**Summary of electron affinity, minimum direct gap and ionisation energy for films that contain tin**

Calculations with PBEsol in VASP 6.6.1 were carried out for 7 films that contain tin, and the resulting electron affinity, minimum direct gap and ionisation energy are collected below. All calculations were performed on structures relaxed with PBE.

| crystal | crystal structure | film | electron affinity (eV) | minimum direct gap (eV) | ionisation energy (eV) |
|---|---|---|---|---|---|
| Sn3Te2(010) | P2_1/m | 6.0 Å | 4.16 | 0.3 | 4.3 |
| Si2GeSnC2(11-20) | P3m1 | 3.5 Å | 4.12 | 0.9 | 4.7 |
| Si6SnC(11-20) | R3m | 3.8 Å | 4.53 | 0.6 | 4.7 |
| Si3Ge2Sn(100) | Imm2 | 4.1 Å, H-capped | 3.36 | 1.5 | 4.8 |
| Cs2SnI6(111) | Fm-3m | 20.9 Å | 5.37 | 0.4 | 5.7 |
| HfSnO4(010) | Cmmm | 6.9 Å | 5.06 | 2.5 | 7.6 |
| GeSnO4(110) | I4_1md | 9.4 Å | 6.51 | 1.5 | 8.0 |

At the ends of the range of the minimum direct gap stand HfSnO4(010) (2.5 eV) and Sn3Te2(010) (0.3 eV). Crystals with a larger minimum direct gap tend to have a higher ionisation energy as well, though not without exceptions. An exception is seen for Si2GeSnC2(11-20) and Cs2SnI6(111): Si2GeSnC2(11-20) has the larger minimum direct gap of the two (0.9 eV against 0.4 eV), yet its ionisation energy is lower (4.7 eV against 5.7 eV).